**Results for crystals that contain nitrogen: density, minimum direct gap and volume per atom**

We consider 9 crystals that contain nitrogen. Their density, minimum direct gap and volume per atom were computed in Quantum ESPRESSO at the LDA level and are listed below. The mean atomic mass in the table was not computed. It is fixed by the chemical formula.

| crystal | structure | density (g/cm³) | minimum direct gap (eV) | volume per atom (Å³) | mean atomic mass (u) |
|---|---|---|---|---|---|
| Ga3P2N | I-4m2 | 4.8 | 0.235 | 16.387 | 47.52 |
| Ti2N2O | Cmc2_1 | 2.9 | 2.199 | 15.884 | 27.95 |
| ScInN2 | P3m1 | 5.4 | 1.559 | 14.305 | 46.95 |
| ScGa2N3 | P3m1 | 5.2 | 2.296 | 11.982 | 37.74 |
| Al2InN3 | Cmc2_1 | 5.0 | 2.407 | 11.597 | 35.13 |
| Li2CN2 | I4/mmm | 1.6 | 3.436 | 11.013 | 10.78 |
| Sc3AlInN5 | I4mm | 5.4 | 0.215 | 10.713 | 34.67 |
| GaAlN2 | Pmc2_1 | 4.9 | 3.208 | 10.672 | 31.18 |
| Li3N | P6_3/mmc | 1.8 | 2.114 | 7.968 | 8.71 |

At the top of the range lies Ga3P2N, with a volume per atom of 16.387 Å³. At the bottom lies Li3N, with 7.968 Å³. Crystals with a larger volume per atom tend to have a higher mean atomic mass as well. The rule is not strict. Not every pair follows this. Ti2N2O has a volume per atom of 15.884 Å³, and Al2InN3 one of 11.597 Å³. The mean atomic mass of Ti2N2O is lower, however, at 27.95 u compared with 35.13 u.